This table holds calculated density of states at the Fermi level and formation energy for 8 crystals that contain aluminium. The calculations used PBE and were run in Quantum ESPRESSO 7.5. Mean atomic mass comes from the chemical formula, not from the calculations.

| crystal | structure | DOS at the Fermi level (states/eV per atom) | formation energy (eV/atom) | mean atomic mass (u) |
|---|---|---|---|---|
| Al4Ni3Pt | P4/mmm | 0.417 | -0.7026 | 59.89 |
| AlGaPN | Pmm2 | 0.026 | -0.4775 | 35.42 |
| AlInCu2Pt2 | P-6m2 | 0.297 | -0.3662 | 109.84 |
| AlCu7 | P2/m | 0.325 | -0.0646 | 58.98 |
| AlInFe2Cu2 | P-6m2 | 0.965 | 0.0804 | 63.43 |
| ZnAlCuAs2 | Pmmm | 0.452 | 0.1539 | 61.15 |
| ZnAlCuSb2 | Pmmm | 0.438 | 0.2270 | 79.89 |
| ZnAlCuBi2 | Pmmm | 0.457 | 0.2868 | 114.77 |

AlInFe2Cu2 has the highest density of states at the Fermi level in the table, at 0.965 states/eV per atom. AlGaPN has the lowest, at 0.026 states/eV per atom. The density of states at the Fermi level and the formation energy tend to increase together in this table. Al4Ni3Pt and AlInCu2Pt2 go against this tendency. Al4Ni3Pt has the higher density of states at the Fermi level of the two (0.417 states/eV per atom against 0.297 states/eV per atom). Yet its formation energy is lower: -0.7026 eV/atom against -0.3662 eV/atom. Down the group, with only one element changed, the density of states at the Fermi level changes direction along the way: ZnAlCuAs2 0.452 states/eV per atom, ZnAlCuSb2 0.438 states/eV per atom, ZnAlCuBi2 0.457 states/eV per atom.